## Point defects in crystals that contain tin: change in volume per atom and distance to the site's neighbours

Here are 10 point defects in crystals that contain tin, each with its change in volume per atom and distance to the site's neighbours as calculated with r2SCAN in VASP.

| crystal | crystal structure | defect | change in volume (%) | mean distance to neighbours (Å) |
|---|---|---|---|---|
| Ga4SnSb2Te | I-42m | Se-doped, cell of 32 atoms | −1.3 | 2.622 |
| Au5Sn | R32 | 5% Cu | −1.2 | 2.896 |
| Si7Sn | Amm2 | Al-doped, cell of 32 atoms | −1.2 | 2.412 |
| Si10GeSn | Cm | 5% P | −0.8 | 2.347 |
| SnS2 | I4_1/amd | Ta-doped, cell of 24 atoms | −0.3 | 2.476 |
| Ge3Sn | R3m | 4.76% P | 0.2 | 2.475 |
| Si4GeSn3 | P-43m | As-doped, cell of 32 atoms | 0.5 | 2.502 |
| Ba2SnO4 | Pbam | In-doped, cell of 28 atoms | 0.8 | 2.262 |
| SiGeSnN4 | Imma | Sb-doped, cell of 28 atoms | 3.2 | 2.096 |
| SnO2 | Pa-3 | As-doped, cell of 24 atoms | 9.4 | 2.260 |

The distance to the site's neighbours mostly goes down as the change in volume per atom goes up. As-doped Si4GeSn3 and Al-doped Si7Sn go against this. As-doped Si4GeSn3 has the larger change in volume per atom (0.5 % against −1.2 %), yet its distance to the site's neighbours is larger (2.502 Å against 2.412 Å). As-doped SnO2 has the largest change in volume per atom in the table, at 9.4 %. Se-doped Ga4SnSb2Te has the smallest change in volume per atom, at −1.3 %.